Crystals of space group Im-3 compared by band gap, formation energy and lattice parameter a

The band gap, formation energy and lattice parameter a of 6 crystals of space group Im-3 were calculated with PBEsol in VASP 6.6.1 and are gathered in the table that follows.

```
crystal      band gap (eV)  formation energy (eV/atom)   a (Å)
Cu12W                 0.00                       0.289  6.8485
NbAl12                0.00                      −0.078  7.6128
NiSb3                 0.00                      −0.169  9.1132
Hf4Hg3SnO12           2.08                      −2.358  8.0235
Hf4Cd3SnO12           3.22                      −2.607  7.9716
Hf4Zn3SnO12           3.53                      −2.669  7.7780
```

Going down the group, the band gap falls without interruption, as the series Hf4Zn3SnO12 3.53 eV, Hf4Cd3SnO12 3.22 eV, Hf4Hg3SnO12 2.08 eV shows. Sorting the table by formation energy shows the band gap changing in the opposite direction in most cases, if not in all.

Band gaps calculated with PBEsol are usually smaller than measured ones.